### Minimum direct gap and lattice parameter a of crystals of space group R-3m that contain selenium

This table covers 8 crystals of space group R-3m that contain selenium. Listed are minimum direct gap and lattice parameter a, calculated at the LDA level with CP2K. Unlike the other columns, mean atomic mass follows from the formula alone.

| crystal | minimum direct gap (eV) | a (Å) | mean atomic mass (u) |
|---|---|---|---|
| Pb5Te4Se | 0.46 | 4.4442 | 163 |
| MgCdSe2 | 0.52 | 3.9179 | 74 |
| NaScSe2 | 1.85 | 3.8499 | 56 |
| Y2Se3 | 2.01 | 4.0283 | 83 |
| RbLaSe2 | 2.21 | 4.3711 | 96 |
| Cs2CdSe2O6 | 3.84 | 5.7708 | 57 |
| Rb2CdSe2O6 | 3.92 | 5.6908 | 49 |
| K2CdSe2O6 | 3.94 | 5.6339 | 40 |

In most pairs of crystals, the one with the higher mean atomic mass has the smaller minimum direct gap. RbLaSe2 and MgCdSe2 do not fit this pattern. Mean atomic mass is higher for RbLaSe2 (96 u against 74 u), while its minimum direct gap is larger (2.21 eV against 0.52 eV). Of all entries, K2CdSe2O6 shows the largest minimum direct gap and Pb5Te4Se the smallest: 3.94 eV against 0.46 eV.